**Crystals that contain strontium: minimum direct gap, mean nearest-neighbour distance and density**

Here are 6 crystals that contain strontium. Their minimum direct gap, mean nearest-neighbour distance and density were calculated with N12 in VASP. The mean atomic mass is not a computed result, it follows from the formula.

```
crystal    structure  minimum direct gap (eV)  mean atomic mass (u)  mean nearest-neighbour distance (Å)  density (g/cm³)
SrTiO3        I4/mcm                     1.87                  36.7                               2.0836             5.21
SrSnO3        I4/mcm                     2.00                  50.9                               2.1533             6.44
SrS2            Immm                     1.70                  50.6                               2.3953             3.25
SrO      zinc blende                     3.45                  51.8                               2.4008             4.04
SrO         P6_3/mmc                     2.75                  51.8                               2.4470             4.33
SrO        rock salt                     3.47                  51.8                               2.5633             5.11
```

The largest mean nearest-neighbour distance belongs to SrO (rock salt) (2.5633 Å) and the smallest to SrTiO3 (2.0836 Å). The mean atomic mass and the mean nearest-neighbour distance tend to move together: higher mean atomic mass, larger mean nearest-neighbour distance. One exception is SrSnO3. Its mean atomic mass is higher than that of SrS2 (50.9 u vs 50.6 u), but its mean nearest-neighbour distance is smaller (2.1533 Å vs 2.3953 Å).